# Calculated density and volume per atom of crystals of space group P1

The table below holds 9 crystals of space group P1. Its columns give the density and volume per atom. The values come from calculations with SevenNet-l3i5 in SevenNet 0.13.0. Mean atomic mass needs no calculation of the crystal. The formula fixes it.

| crystal | density (g/cm³) | volume per atom (Å³) | mean atomic mass (u) |
|---|---|---|---|
| Na7LiB4O10 | 2.419 | 11.579 | 17 |
| Si4GeC3 | 3.322 | 13.809 | 28 |
| Si4GeSnN8 | 4.474 | 11.021 | 30 |
| MgZn2SnO4 | 5.072 | 13.824 | 42 |
| Ge2SnS2O4 | 3.835 | 18.862 | 44 |
| Zr2HfTiO8 | 6.352 | 11.694 | 45 |
| Zr3HfS8 | 4.844 | 20.243 | 59 |
| Rb | 1.487 | 95.418 | 85 |
| Ge2BiSbTe5 | 6.180 | 33.258 | 124 |

The volume per atom is largest for Rb (95.418 Å³). It is smallest for Si4GeSnN8 (11.021 Å³). A larger volume per atom usually means a higher mean atomic mass in this table. The link is a tendency, not an exact one. Compare MgZn2SnO4 with Zr2HfTiO8. The volume per atom of MgZn2SnO4 is larger, 13.824 Å³ against 11.694 Å³. But the mean atomic mass of MgZn2SnO4 is lower, 42 u against 45 u.

Calculations of this kind do not show whether all of these crystals can be made. Some of them exist only on paper.